Crystals of three elements: bulk modulus, shear modulus, mean nearest-neighbour distance and formation energy

The table lists 10 crystals of three elements together with their bulk modulus, shear modulus, mean nearest-neighbour distance and formation energy, calculated with MACE-MPA-0+D3(BJ) in MACE 0.3.16.

\begin{tabular}{lrrrr}
\hline
crystal & bulk modulus (GPa) & shear modulus (GPa) & mean nearest-neighbour distance (Å) & formation energy (eV/atom) \\
\hline
Si2N2O (Cmc2\_1) & 100.42 & 90.6 & 1.6719 & -1.81 \\
ZrSiO4 (F-43m) & 99.83 & 14.6 & 1.6885 & -3.01 \\
Ge3Sn3N8 (Imm2) & 202.17 & 99.5 & 1.9970 & -0.05 \\
Sc7AlN8 (Fmm2) & 171.14 & 76.6 & 2.0698 & -1.87 \\
Mg4Zn3O7 (R3m) & 169.59 & 90.2 & 2.1153 & -2.33 \\
YInN2 (P-4m2) & 102.91 & 27.7 & 2.2224 & -0.75 \\
Al3AsP2 (Cc) & 99.28 & 41.5 & 2.3696 & -0.53 \\
GaAgCl4 (C2/m) & 18.53 & 8.2 & 2.4317 & -1.02 \\
Hg7Te5S2 (Cm) & 38.92 & 11.7 & 2.7046 & -0.11 \\
TlPbI3 (cubic perovskite) & 21.20 & 5.8 & 3.3587 & -0.81 \\
\hline
\end{tabular}

The mean nearest-neighbour distance ranges from 1.6719 Å for Si2N2O to 3.3587 Å for TlPbI3. Crystals with a higher shear modulus tend to have a smaller mean nearest-neighbour distance. An exception is Mg4Zn3O7 compared with ZrSiO4. Although Mg4Zn3O7 has the higher shear modulus, 90.2 GPa against 14.6 GPa, its mean nearest-neighbour distance of 2.1153 Å is larger than the 1.6885 Å of ZrSiO4.